### Calculated density of states near the Fermi level and formation energy for crystals that contain germanium

Using PBE in Quantum ESPRESSO, the density of states near the Fermi level and formation energy were calculated for 18 crystals that contain germanium, and the results are tabulated below. Mean atomic masses are given for reference and follow from the formulae.

```
crystal             DOS within 0.2 eV of the Fermi level (states/eV per atom)  mean atomic mass (u)  formation energy (eV/atom)
Nb4GeC3 (P-43m)                                                           0.5                    60                       0.120
LaPt2SiGe (P4/nmm)                                                        0.6                   126                      −1.034
Co2SiGe (Pmn2_1)                                                          0.5                    55                      −0.349
Li4InGe (P-6m2)                                                           0.3                    36                      −0.246
Pd4Pt2SiGe2 (Pm)                                                          0.2                   110                      −0.543
Pd2SiGe (P4/mmm)                                                          0.5                    78                      −0.291
Si5Ge3C2 (I-4m2)                                                          0.1                    38                       0.309
LaPd2Ge2 (I4/mmm)                                                         0.6                    99                      −0.845
TiPtGe2 (Pmc2_1)                                                          0.6                    97                      −0.452
CaZrSi2Ge2 (Imm2)                                                         0.4                    55                      −0.282
Li2CdSiGe2 (R3m)                                                          0.2                    50                      −0.102
Rh2SiGe (Pmn2_1)                                                          0.4                    77                      −0.670
Y2AlGe2Sn (C2/m)                                                          0.4                    78                      −0.587
Co2SiGe (C2/m)                                                            0.5                    55                      −0.321
SiGeC (P3m1)                                                              0.2                    38                       0.443
HfNbGe2O6 (P4/mmm)                                                        0.4                    51                      −1.926
NiPdGe (P4/nmm)                                                           0.2                    79                      −0.452
Ru2SiGe (Pmn2_1)                                                          0.8                    76                      −0.370
```

The highest formation energy belongs to SiGeC and the lowest formation energy to HfNbGe2O6. The formation energy and the mean atomic mass broadly run in opposite directions: crystals with a higher formation energy generally have a lower mean atomic mass. For Pd2SiGe and HfNbGe2O6 the order is different: Pd2SiGe has the higher formation energy (−0.291 eV/atom versus −1.926 eV/atom), while its mean atomic mass (78 u) is higher than that of HfNbGe2O6 (51 u).